A survey of degree of spin polarisation near the Fermi level, net spin moment per atom and density of states near the Fermi level in crystals that contain germanium

Here we compare 6 crystals that contain germanium in terms of their degree of spin polarisation near the Fermi level, net spin moment per atom and density of states near the Fermi level. The values were computed with r2SCAN+rVV10, using VASP 6.6.1. The mean atomic mass is not a result of the calculations. It follows directly from the chemical formula.

<table>
<tr><th>crystal</th><th>degree of spin polarisation (%)</th><th>net moment per atom (μB)</th><th>DOS within 0.2 eV of the Fermi level (states/eV per atom)</th><th>mean atomic mass (u)</th></tr>
<tr><td>TiCo2Ge (Heusler)</td><td>100</td><td>0.5</td><td>0.206</td><td>59.6</td></tr>
<tr><td>MnCo2Ge (Heusler)</td><td>79</td><td>1.3</td><td>0.317</td><td>61.4</td></tr>
<tr><td>MnGeTe3 (R-3)</td><td>100</td><td>0.8</td><td>0.368</td><td>102.1</td></tr>
<tr><td>LaCrGe3 (P6_3/mmc)</td><td>40</td><td>0.4</td><td>0.391</td><td>81.8</td></tr>
<tr><td>CrCo2Ge (Heusler)</td><td>95</td><td>1.0</td><td>0.476</td><td>60.6</td></tr>
<tr><td>VGe3 (Pm-3n)</td><td>8</td><td>0.5</td><td>0.508</td><td>67.2</td></tr>
</table>

The density of states near the Fermi level and the degree of spin polarisation near the Fermi level broadly run against each other: where the density of states near the Fermi level is higher, the degree of spin polarisation near the Fermi level is usually lower. A counterexample is provided by MnGeTe3 and MnCo2Ge. With a density of states near the Fermi level of 0.368 states/eV per atom, MnGeTe3 lies above MnCo2Ge at 0.317 states/eV per atom, but its degree of spin polarisation near the Fermi level, at 100 %, is higher than the 79 % found for MnCo2Ge. Averaged over the 3 crystals that contain cobalt, the degree of spin polarisation near the Fermi level is 91 %, compared with 49 % for the remaining ones.